**Crystals that contain silicon: mean nearest-neighbour distance and density**

We calculate the mean nearest-neighbour distance and density of 8 crystals that contain silicon. We use PBE and run the calculations in VASP. The table below shows the results. No calculation gives the mean atomic mass. We take it from the formula.

```
crystal      structure  mean nearest-neighbour distance (Å)  density (g/cm³)  mean atomic mass (u)
Si2P2O          I4/mmm                                1.928            2.293                    27
SnSiO4           F-43m                                1.671            2.559                    35
Si4Ge2PbC3        P3m1                                2.121            5.383                    50
CrWSi2Ge2         Amm2                                2.590            8.728                    73
Pd2PtWSi4           Pm                                2.490            9.666                    88
YReSi           P4/nmm                                2.677            8.785                   101
Pt2IrMo3Si3       P3m1                                2.505           10.353                   106
Pt4Si3Ge3        P-6m2                                2.527           10.378                   108
```

The table shows a trend. The mean nearest-neighbour distance is usually larger in crystals whose mean atomic mass is higher. An exception is Pt2IrMo3Si3 against CrWSi2Ge2. Its mean atomic mass is higher (106 u against 73 u), yet its mean nearest-neighbour distance is smaller (2.505 Å against 2.590 Å). Pt4Si3Ge3 and YReSi give one more counterexample. Here Pt4Si3Ge3 has the higher mean atomic mass: 108 u versus 101 u. But the mean nearest-neighbour distance of Pt4Si3Ge3 is 2.527 Å, and that value is smaller than the 2.677 Å of YReSi. At the top of the mean nearest-neighbour distance scale stands YReSi, with 2.677 Å. At the bottom stands SnSiO4, with 1.671 Å.

With PBE, we usually get slightly larger volumes than measured. That makes the densities slightly too low.